Calculated values of formation energies across crystals with the fluorite structure

Below we give the formation energies for 9 crystals with the fluorite structure, as calculated with RPA@r2SCAN in VASP. The geometries stem from an earlier relaxation at the r2SCAN level. The mean atomic mass does not come from the calculations but follows directly from the formula.

| crystal | mean atomic mass (u) | formation energy (eV/atom) |
|---|---|---|
| NiSi2 | 38 | -0.22 |
| CoSi2 | 38 | -0.30 |
| ZrO2 | 41 | -3.65 |
| PdSi2 | 54 | -0.10 |
| NiGe2 | 68 | -0.06 |
| CoGe2 | 68 | -0.01 |
| HgF2 | 80 | -1.49 |
| PtSi2 | 84 | -0.35 |
| PtPb2 | 203 | -0.19 |

The highest formation energy belongs to CoGe2 (-0.01 eV/atom) and the lowest formation energy to ZrO2 (-3.65 eV/atom). The entries do not reveal a consistent dependence of the mean atomic mass on the formation energy.